Below are ionisation energy, electron affinity and minimum direct gap for 6 films that contain oxygen. All numbers come from HSE06+D3(BJ) calculations run in VASP 6.6.1. Before these calculations, all structures had been relaxed using r2SCAN.

| crystal | crystal structure | film | ionisation energy (eV) | electron affinity (eV) | minimum direct gap (eV) |
|---|---|---|---|---|---|
| MgZnO2(10-10) | R-3m | 4.3 Å | 4.96 | 2.845 | 2.1 |
| MgO(110) | zinc blende | 6.5 Å | 6.68 | 2.290 | 4.6 |
| InGaZnO4(11-20) | R3m | 8.3 Å | 7.13 | 4.158 | 3.1 |
| ZnCdO2(11-20) | P3m1 | 10.1 Å | 6.60 | 4.580 | 2.0 |
| ZnPbO2(010) | P2_1/m | 5.5 Å | 5.82 | 2.173 | 3.8 |
| CdO(110) | zinc blende | 10.8 Å | 6.54 | 5.044 | 1.5 |

At 5.044 eV, the electron affinity of CdO(110) is the largest in the set, while ZnPbO2(010) sits at the bottom with 2.173 eV. Sorting by electron affinity puts the crystals roughly, but not strictly, in order of falling minimum direct gap. Not every pair fits. MgO(110) has 2.290 eV for the electron affinity and ZnPbO2(010) has 2.173 eV, but the minimum direct gap of MgO(110) (4.6 eV) is larger than that of ZnPbO2(010) (3.8 eV).